The table lists 9 crystals of space group Immm that contain sulfur with their transverse speed of sound, longitudinal speed of sound and formation energy. We calculate all values with MACE-MPA-0 in MACE.

\begin{tabular}{lrrr}
\hline
crystal & transverse speed of sound (km/s) & longitudinal speed of sound (km/s) & formation energy (eV/atom) \\
\hline
Sc3SN2 & 5.077 & 8.4 & -1.8437 \\
Sc3S2N & 4.301 & 7.1 & -1.8331 \\
Ca2MgS3 & 3.942 & 6.6 & -1.8821 \\
Sc2TeS2 & 2.866 & 4.8 & -1.6778 \\
CaS2 & 2.607 & 5.3 & -1.3140 \\
Sr2CuS2O & 2.275 & 4.6 & -1.6327 \\
MgPb2Se2S & 1.879 & 3.5 & -0.7490 \\
GePb2Se2S & 1.854 & 3.4 & -0.4162 \\
CdPb2Se2S & 1.694 & 3.2 & -0.5313 \\
\hline
\end{tabular}

At the top of the formation energy scale stands GePb2Se2S, with -0.4162 eV/atom. At the bottom stands Ca2MgS3, with -1.8821 eV/atom. Crystals with a higher formation energy mostly have a lower transverse speed of sound. An exception is Sc3SN2 against Ca2MgS3. Its formation energy is higher (-1.8437 eV/atom against -1.8821 eV/atom), yet its transverse speed of sound is higher (5.077 km/s against 3.942 km/s).